The data cover 11 point defects in crystals that contain carbon. For each one the table gives the defect formation energy, density of states near the Fermi level and outward shift of the neighbours. We calculated them with r2SCAN, using the unnamed plane-wave code.

\begin{tabular}{lrrrrr}
\hline
crystal & crystal structure & defect & defect formation energy (eV) & DOS within 0.4 eV of the Fermi level (states/eV per atom) & mean outward shift of neighbours (Å) \\
\hline
Hf8C3N5 & C2/m & Hf vacancy (site 2 of 4), cell of 31 atoms & 4.9 & 0.25 & 0.125 \\
HfTi2CN2 & Imm2 & Ti vacancy (site 2 of 2), cell of 29 atoms & 4.3 & 0.27 & 0.118 \\
GeSn4C3 & R3m & Sn-on-Ge antisite, cell of 32 atoms & 1.1 & 0.17 & 0.118 \\
Si3GeC2 & Cmc2\_1 & Ge-on-Si antisite (site 2 of 3), cell of 24 atoms & 0.8 & 0.10 & 0.074 \\
Hf3GaC & Cmcm & Hf-on-Ga antisite, cell of 30 atoms & 2.8 & 0.50 & 0.048 \\
Ta3NbC4 & Cmmm & Ta vacancy (site 1 of 2), cell of 31 atoms & 4.0 & 0.29 & 0.043 \\
TaWC & P3m1 & Ta vacancy, cell of 26 atoms & 4.3 & 0.41 & 0.030 \\
Hf3CN2 & I4/mmm & N-on-C antisite, cell of 30 atoms & -1.3 & 0.23 & 0.016 \\
Ta2W2CN3 & Cmm2 & N vacancy (next to 4 Ta and 2 W), cell of 31 atoms & 3.8 & 0.27 & -0.001 \\
TaSi4C5 & P3m1 & C vacancy (site 1 of 5), cell of 39 atoms & 0.9 & 0.15 & -0.160 \\
Si3Ge2SnC2 & P3m1 & Ge vacancy (site 2 of 2), cell of 31 atoms & 1.9 & 0.17 & -0.300 \\
\hline
\end{tabular}

Among these crystals, the density of states near the Fermi level of the Hf-on-Ga antisite in Hf3GaC is highest, at 0.50 states/eV per atom. The density of states near the Fermi level of the Ge-on-Si antisite in Si3GeC2 is lowest, at 0.10 states/eV per atom. As a rule of thumb, a higher defect formation energy comes with a higher density of states near the Fermi level in this table. Some crystals do not follow it.

The Hf vacancy in Hf8C3N5 is an exception. Its defect formation energy is higher than that of the Hf-on-Ga antisite in Hf3GaC (4.9 eV against 2.8 eV). Yet its density of states near the Fermi level is lower: 0.25 states/eV per atom against 0.50 states/eV per atom. The 3 crystals that contain silicon have a mean density of states near the Fermi level of 0.14 states/eV per atom. The others have a mean of 0.30 states/eV per atom.

All defects carry no charge. Atoms are exchanged with the pure elements when computing the energies.